## Results for crystals of space group P4/nmm: maximum instantaneous d-shell moment and quasiparticle mass enhancement

Below are the calculated maximum instantaneous d-shell moment and quasiparticle mass enhancement of 12 crystals of space group P4/nmm. The calculations used PBEsol+DMFT as implemented in w2dynamics 1.1.5 on the bands of Quantum ESPRESSO 7.5. The geometries of the crystals come from an earlier relaxation with r2SCAN. DMFT describes the paramagnet at 600 K. The mean atomic mass in the table comes from the formula of each crystal rather than from the calculations.

```
crystal  max. instantaneous moment of a d shell (μB)  mean atomic mass (u)  mass enhancement
PtRu                                           1.595                148.07               1.1
MgCr4Ga                                        2.470                 50.34               1.9
Cr4AlGa                                        1.967                 50.78               1.3
TiTa                                           1.662                114.41               1.2
TiTaSi                                         1.627                 85.63               1.1
TiHg                                           1.748                124.23               1.4
ZrTiGe                                         1.646                 70.57               1.2
ZnCr4Ga                                        2.258                 57.18               1.6
NiSiGe                                         0.979                 53.14               1.1
TiVC                                           1.907                 36.94               1.4
NiRu                                           1.587                 79.88               1.5
TiVAs                                          1.954                 57.91               1.3
```

On the whole, quasiparticle mass enhancement and maximum instantaneous d-shell moment rise together in this table: where the quasiparticle mass enhancement is larger, the maximum instantaneous d-shell moment is mostly larger too. A departure from this pattern is seen for NiRu and TiTa. Their quasiparticle mass enhancements are 1.5 and 1.2, so NiRu has the larger quasiparticle mass enhancement, but the maximum instantaneous d-shell moments are 1.587 μB and 1.662 μB, so the maximum instantaneous d-shell moment of NiRu is smaller.

The comparison of TiHg with Cr4AlGa also runs against the tendency. The quasiparticle mass enhancement of TiHg is larger (1.4 versus 1.3), but its maximum instantaneous d-shell moment is smaller (1.748 μB versus 1.967 μB). Among these crystals, MgCr4Ga has the largest maximum instantaneous d-shell moment, 2.470 μB, and NiSiGe has the smallest, 0.979 μB. The 3 crystals that contain chromium have a mean maximum instantaneous d-shell moment of 2.232 μB, compared with 1.634 μB for the others.